Calculated Poisson's ratio and density of crystals that contain lead

We calculated the Poisson's ratio and density of 7 crystals that contain lead using MACE-MPA-0 as implemented in MACE, and the results are collected in the following table.

```
crystal                Poisson's ratio  density (g/cm³)
BaSrZrPbO6 (P4_2/mmc)             0.27             6.60
Sr2RuPbO6 (P4/mmm)                0.29             6.75
Pb2SeS (Pmn2_1)                   0.29             7.54
GePb3C2 (Imm2)                    0.31             8.91
Ru3PbO8 (C2/m)                    0.33             7.39
Au4PbBi (F-43m)                   0.42            14.85
FePb2H6 (Fm-3m)                   0.45             8.03
```

In general, a higher Poisson's ratio goes along with a higher density in this set. Not all pairs follow the trend. For Ru3PbO8, the Poisson's ratio is higher than for Pb2SeS (0.33 against 0.29), while the density of Ru3PbO8 (7.39 g/cm³) is lower than that of Pb2SeS (7.54 g/cm³). The 3 crystals that contain oxygen have a mean density of 6.91 g/cm³, while the remaining ones average 9.83 g/cm³.